Listed here are 15 crystals of space group Pm-3m with their volume per atom and longitudinal speed of sound. The values were calculated with PBE, using SIESTA.

```
crystal,volume per atom (Å³),longitudinal speed of sound (km/s)
Sc3AlC,18.415,8.219
Na3LiH4,12.883,6.534
Mg3GaC,17.499,6.423
Hf4C3N,12.399,6.279
Zn3CdO4,11.056,5.904
Sc3TlC,18.977,5.827
ZnCd3O4,12.670,5.450
La3AlP,34.842,4.363
Mg3GaAs,25.741,4.260
Ba4SeS3,34.539,4.097
RbK3H4,24.466,3.934
Ba4Se3S,36.392,3.835
CsK3Cl4,35.998,3.463
Li4I3Br,25.679,3.321
K4HBr3,35.601,3.216
```

The volume per atom is largest for Ba4Se3S and smallest for Zn3CdO4, the two values being 36.392 Å³ and 11.056 Å³. There is a general tendency for the volume per atom to be smaller in crystals with a higher longitudinal speed of sound. The tendency does not hold for Sc3AlC and Zn3CdO4. With a longitudinal speed of sound of 8.219 km/s, Sc3AlC exceeds Zn3CdO4 (5.904 km/s), while its volume per atom of 18.415 Å³ is larger than the 11.056 Å³ of Zn3CdO4. La3AlP and RbK3H4 also depart from the tendency: La3AlP has the higher longitudinal speed of sound (4.363 km/s against 3.934 km/s), yet its volume per atom of 34.842 Å³ is larger than the 24.466 Å³ of RbK3H4. A mean volume per atom of 32.022 Å³ is found for the 3 crystals that contain potassium, and one of 21.758 Å³ for the remainder.